We calculated the effective hole mass and effective electron mass of 7 crystals that contain indium with rSCAN, using VASP. The values are collected below. Structures come from an earlier relaxation with r2SCAN. Unlike the other columns, the mean atomic mass needs no calculation and follows from the formula.

| crystal | hole mass (mₑ) | mean atomic mass (u) | electron mass (mₑ) |
|---|---|---|---|
| Al2Ga3InN6 (Cm) | 0.67 | 38 | 0.22 |
| AlIn5N6 (R3) | 0.27 | 57 | 0.08 |
| HfInCuO4 (Imma) | 2.07 | 60 | 0.53 |
| AlGaInAs3 (P3m1) | 0.13 | 73 | 0.06 |
| In8As5P3 (Pm) | 0.07 | 87 | 0.03 |
| AlGaIn6Se8 (Amm2) | 0.44 | 89 | 0.43 |
| AlInAg2Te4 (I-4) | 0.25 | 108 | 0.10 |

Across the table the effective hole mass ranges from 0.07 mₑ for In8As5P3 to 2.07 mₑ for HfInCuO4. Crystals with a larger effective electron mass mostly have a larger effective hole mass as well. AlGaIn6Se8 goes against this tendency. Its effective electron mass is larger than that of Al2Ga3InN6 (0.43 mₑ against 0.22 mₑ), yet its effective hole mass is smaller (0.44 mₑ against 0.67 mₑ).